The following table gives the densities for 11 crystals of space group F-43m. These values come from PBE calculations carried out in VASP 6.6.1. The column of mean atomic mass is determined by the formula, not by the calculations.

| crystal | mean atomic mass (u) | density (g/cm³) |
|---|---|---|
| LuHf4O | 151 | 10.7 |
| KSrRe4 | 145 | 12.2 |
| LiTa4O | 124 | 10.8 |
| PtSiGe4 | 86 | 7.5 |
| FeBr4 | 75 | 2.1 |
| FeBiO4 | 55 | 7.7 |
| InO2 | 49 | 6.6 |
| CdSi4O | 40 | 4.3 |
| Al5Rh | 40 | 4.1 |
| CdO5 | 32 | 5.2 |
| NbSiO4 | 31 | 5.1 |

KSrRe4 has the highest density in the table, and FeBr4 has the lowest density. Crystals with a higher mean atomic mass tend to have a higher density as well.

FeBr4 departs from this trend. Its mean atomic mass is higher than that of CdO5 (75 u against 32 u), yet its density is lower (2.1 g/cm³ against 5.2 g/cm³). FeBr4 is less dense than CdO5 although its atoms are heavier, because they take up more room (58.9 Å³ per atom against 10.2 Å³).